Listed here are 10 crystals that contain oxygen together with their formation energy and density, which were obtained from PBEsol calculations in SIESTA 5.4.2. As for the mean atomic mass, it is fixed by the formula and does not depend on the calculations.

| crystal | mean atomic mass (u) | formation energy (eV/atom) | density (g/cm³) |
|---|---|---|---|
| Ta3WO8 (Cmmm) | 71.2 | -2.56 | 10.31 |
| Ta2O5 (Pbam) | 63.1 | -2.87 | 6.22 |
| Ba2LuCu3O7 (Pmmm) | 57.9 | -1.98 | 7.43 |
| Sr2CdWO6 (Imm2) | 56.7 | -2.52 | 6.77 |
| BaZrO3 (cubic perovskite) | 55.3 | -3.60 | 6.25 |
| TaNbO5 (Cmmm) | 50.6 | -2.70 | 4.46 |
| Sr2ZrTiO6 (Amm2) | 41.0 | -3.51 | 5.20 |
| YAlO3 (Imma) | 32.8 | -3.58 | 5.37 |
| CrMoO6 (P4/n) | 30.5 | -1.81 | 3.94 |
| Li8H6BrClO6 (Pm) | 12.4 | -1.68 | 1.81 |

Among these crystals, Ta3WO8 has the highest density, 10.31 g/cm³, and Li8H6BrClO6 the lowest density, 1.81 g/cm³. There is a general tendency for the density to be higher where the mean atomic mass is higher. An exception is Ta2O5: its mean atomic mass (63.1 u) is higher than that of Sr2CdWO6 (56.7 u), yet its density, 6.22 g/cm³, is lower than that of Sr2CdWO6 (6.77 g/cm³). For Ta2O5 the mean atomic mass is higher than for Sr2CdWO6, yet the density is lower. This follows from the volumes per atom, 16.9 Å³ for Ta2O5 and 13.9 Å³ for Sr2CdWO6: the extra room taken up by each atom of Ta2O5 outweighs its greater mass. Likewise, TaNbO5 shows the higher mean atomic mass when compared with YAlO3 (50.6 u and 32.8 u, respectively), but its density is lower (4.46 g/cm³ against 5.37 g/cm³). Although its atoms are heavier, TaNbO5 is the less dense of the two, because they take up more room, with a volume per atom of 18.8 Å³ against 10.1 Å³ for YAlO3. Density is the mean atomic mass divided by the volume per atom, and here the difference in volume outweighs the difference in mass.